Project table of films that contain bismuth with band gap, mean nearest-neighbour distance, surface energy and ionisation energy

The table below lists the band gap, mean nearest-neighbour distance, surface energy and ionisation energy of 13 films that contain bismuth, all calculated with PBEsol in GPAW.

\begin{tabular}{lrrrrrr}
\hline
crystal & crystal structure & film & band gap (eV) & mean nearest-neighbour distance (Å) & surface energy (J/m²) & ionisation energy (eV) \\
\hline
Sr4BiSb(100) & I4mm & 5.0 Å & 0.16 & 3.28 & 0.4 & 2.4 \\
Na3Bi(10-10) & P6\_3/mmc & 4.7 Å & 0.23 & 2.91 & 0.5 & 2.8 \\
BaNaBi(10-10) & P-62m & 22.3 Å & 0.34 & 3.35 & 0.6 & 2.7 \\
AlGaBi2(11-20) & P3m1 & 8.9 Å & 0.63 & 2.72 & 0.4 & 4.5 \\
Al2BiAs(11-20) & R3m & 8.5 Å & 0.63 & 2.53 & 0.5 & 4.7 \\
NaBiTe2(11-20) & R3m & 10.5 Å & 0.97 & 2.92 & 0.0 & 5.0 \\
AgBi2S3Cl(010) & P2\_1/m & 6.0 Å & 0.97 & 2.53 & 0.5 & 5.4 \\
AlBBiAs(11-20) & R3m & 3.9 Å & 1.06 & 2.18 & 0.6 & 5.0 \\
AgBiS2(11-20) & R-3m & 4.0 Å & 1.26 & 2.41 & 0.3 & 4.7 \\
KBiS2(11-20) & R-3m & 12.3 Å & 1.75 & 2.74 & 0.4 & 4.5 \\
TlBiS2(11-20) & R-3m & 4.1 Å & 1.85 & 2.66 & 0.3 & 5.0 \\
Li2LuBiS4(010) & C2/m & 3.8 Å & 2.86 & 2.42 & 0.5 & 5.5 \\
CsBiF6(11-20) & R-3 & 12.0 Å & 3.25 & 2.14 & 0.1 & 9.6 \\
\hline
\end{tabular}

Crystals with a higher ionisation energy tend to have a larger band gap as well, though this is a tendency and not a strict rule. An exception to watch for is NaBiTe2(11-20). Its ionisation energy of 5.0 eV is above the 4.5 eV of KBiS2(11-20), and still its band gap (0.97 eV) is smaller than that of KBiS2(11-20) (1.75 eV). Another case is AgBi2S3Cl(010) against AgBiS2(11-20). With 5.4 eV, AgBi2S3Cl(010) has a higher ionisation energy than AgBiS2(11-20) with 4.7 eV, and still the band gap of AgBi2S3Cl(010), 0.97 eV, is smaller than that of AgBiS2(11-20), 1.26 eV. The highest ionisation energy belongs to CsBiF6(11-20), with 9.6 eV, and the lowest ionisation energy to Sr4BiSb(100), with 2.4 eV.